For 11 crystals of space group C2/m that contain silicon, the table reports density and mean nearest-neighbour distance as obtained from calculations with PBE. These calculations were carried out in VASP. Unlike the other columns, the mean atomic mass comes from the formula alone.

```
crystal,density (g/cm³),mean nearest-neighbour distance (Å),mean atomic mass (u)
Hf6TaSi7,9.1,2.64,103
TaW3Si6Ge2,10.1,2.65,87
NbW2Si6,8.3,2.64,70
LaHfFe4Si4,7.3,2.39,65
NbWSi4,7.6,2.65,65
Zr2HfCo6Si6,7.3,2.37,59
TiWSi4,6.8,2.64,57
LaZrFe4Si4,6.3,2.40,57
LaTiFe4Si4,5.9,2.38,52
CoNiSi4,4.9,2.31,38
Al2In2SiO8,5.0,1.88,34
```

In most cases, a higher density goes with a larger mean nearest-neighbour distance. Zr2HfCo6Si6 runs against this tendency when compared with LaZrFe4Si4. Its density is higher, with 7.3 g/cm³ as opposed to 6.3 g/cm³. Its mean nearest-neighbour distance, however, is smaller, with 2.37 Å as opposed to 2.40 Å.